Let's look at 10 films that contain gallium. We use VASP 6.6.1 with PBE to calculate their minimum direct gap, electron affinity and ionisation energy, and the table sums them up. We take the crystal structures as relaxed beforehand with PBEsol, and compute everything here on top of them.

| crystal | crystal structure | film | minimum direct gap (eV) | electron affinity (eV) | ionisation energy (eV) |
|---|---|---|---|---|---|
| ScAlGaN3(110) | I4mm | 8.6 Å | 1.57 | 2.514 | 4.08 |
| GaInSb2(11-20) | P3m1 | 11.1 Å | 0.82 | 3.805 | 4.62 |
| AlGaB2N4(11-20) | P3m1 | 7.2 Å | 2.18 | 2.898 | 5.07 |
| GaAlAs2(11-20) | R3m | 10.1 Å | 1.11 | 4.365 | 5.12 |
| AlGa4As3P2(100) | I-4m2 | 5.9 Å | 0.70 | 4.936 | 5.16 |
| GaCuSeS(010) | Cc | 7.7 Å | 1.25 | 3.977 | 5.23 |
| LiGaO2(11-20) | R-3m | 8.7 Å | 2.67 | 3.309 | 5.94 |
| InGaZnO4(11-20) | R3m | 8.3 Å | 1.58 | 4.605 | 6.04 |
| Ga2O3(100) | C2/m | 11.9 Å | 2.25 | 4.776 | 7.02 |
| NbGaO4(010) | Cmmm | 10.0 Å | 1.72 | 5.469 | 7.19 |

If we compare any two crystals, the one with the larger electron affinity most often has the higher ionisation energy as well. GaAlAs2(11-20) breaks this: its electron affinity is 4.365 eV against 3.309 eV for LiGaO2(11-20), so it has the larger electron affinity, yet its ionisation energy of 5.12 eV is lower than the 5.94 eV of LiGaO2(11-20). We also see it for AlGa4As3P2(100) compared with InGaZnO4(11-20): AlGa4As3P2(100) has the larger electron affinity, 4.936 eV to 4.605 eV, while its ionisation energy of 5.16 eV is lower than the 6.04 eV we get for InGaZnO4(11-20).